Entries: 16 crystals of space group Pmm2. Columns: net spin moment per atom, degree of spin polarisation near the Fermi level and density of states near the Fermi level, as calculated with PBE in FLEUR. Unlike the other columns, the mean atomic mass needs no calculation: the formula fixes it.

```
crystal      net moment per atom (μB)  mean atomic mass (u)  degree of spin polarisation (%)  DOS within 0.2 eV of the Fermi level (states/eV per atom)
CoNiPd2                          0.82                  82.6                             74.1                                                       1.09
CoCuAuPt                         0.57                 128.6                             69.7                                                       0.91
CoAgAu2                          0.45                 140.2                             68.6                                                       1.00
MnCoNi4Pt2                       1.12                  92.4                             61.2                                                       1.12
ZnFeNiAu                         0.81                  94.2                             60.8                                                       0.90
Fe2CoNi3Pd2                      1.30                  69.9                             57.9                                                       0.71
CoNiSn2                          0.11                  88.8                             52.0                                                       0.57
Co2NiRh                          1.23                  69.9                             43.2                                                       1.01
MnNi4PdPt2                       0.86                  98.3                             37.3                                                       1.33
MgZnFeNi                         0.72                  51.1                             36.2                                                       0.57
Co7W                             1.09                  74.5                             34.8                                                       1.04
Zr2HfVN4                         0.18                  58.5                             18.8                                                       0.44
ZrHf2CrN4                        0.31                  69.5                             11.7                                                       0.40
MnNi4Pt2Ru                       0.97                  97.6                              3.6                                                       1.26
FeCoNi2B4                        0.17                  34.4                              3.6                                                       0.45
Ti3Al3Ru2                        0.06                  53.3                              2.5                                                       0.82
```

Crystals with a higher density of states near the Fermi level mostly have a higher mean atomic mass. Not every pair follows this. For CoNiPd2 the density of states near the Fermi level is 1.09 states/eV per atom, for CoCuAuPt it is 0.91 states/eV per atom, yet the mean atomic mass of CoNiPd2, at 82.6 u, is lower than the 128.6 u of CoCuAuPt. The density of states near the Fermi level of CoAgAu2 is 1.00 states/eV per atom, that of Co2NiRh is 1.01 states/eV per atom, nearly the same. The mean atomic mass is 140.2 u for CoAgAu2 but 69.9 u for Co2NiRh. The mean density of states near the Fermi level is 1.24 states/eV per atom among the 3 crystals that contain manganese and 0.76 states/eV per atom among the rest. The density of states near the Fermi level ranges from 0.40 states/eV per atom for ZrHf2CrN4 to 1.33 states/eV per atom for MnNi4PdPt2.